# Calculated Young's modulus and elastic constant C44 for crystals that contain arsenic

This page lists the Young's modulus and elastic constant C44 of 15 crystals that contain arsenic. I calculated all values with PBE+D3(BJ) in GPAW.

```
crystal             Young's modulus (GPa)  C44 (GPa)
Mg2AsBr (R3m)                       27.92       8.58
MoAsBr (R3m)                        94.41      24.67
InAs (zinc blende)                  65.83      34.22
AsI3 (R-3)                          23.33       6.58
Al2GaAs2P (I-4m2)                  108.47      55.46
HfAsI (P3m1)                        57.04      14.92
ZrAsBr (P3m1)                       52.44      11.62
RhAsI (P3m1)                        55.42      12.67
AlAs (zinc blende)                 101.92      52.61
Al3AsP2 (I-4m2)                    113.56      58.23
PtAs2 (Pa-3)                       224.93      71.88
In3AsP2 (I-4m2)                     77.04      39.89
SbAsTeSe2 (R3m)                     69.16      36.02
Be2AsI (P3m1)                       57.78       9.34
Al3SbAs2 (I-4m2)                    90.82      45.91
```

On the whole, elastic constant C44 rises with Young's modulus in this table, with some exceptions. One case against the trend: for MoAsBr the Young's modulus is 94.41 GPa and the elastic constant C44 is 24.67 GPa, for In3AsP2 the Young's modulus is 77.04 GPa and the elastic constant C44 is 39.89 GPa. The higher Young's modulus here comes with the lower elastic constant C44. I also found Be2AsI and RhAsI going against it. With 57.78 GPa against 55.42 GPa, Be2AsI has a higher Young's modulus than RhAsI, while its elastic constant C44 of 9.34 GPa is lower than that of RhAsI, which is 12.67 GPa.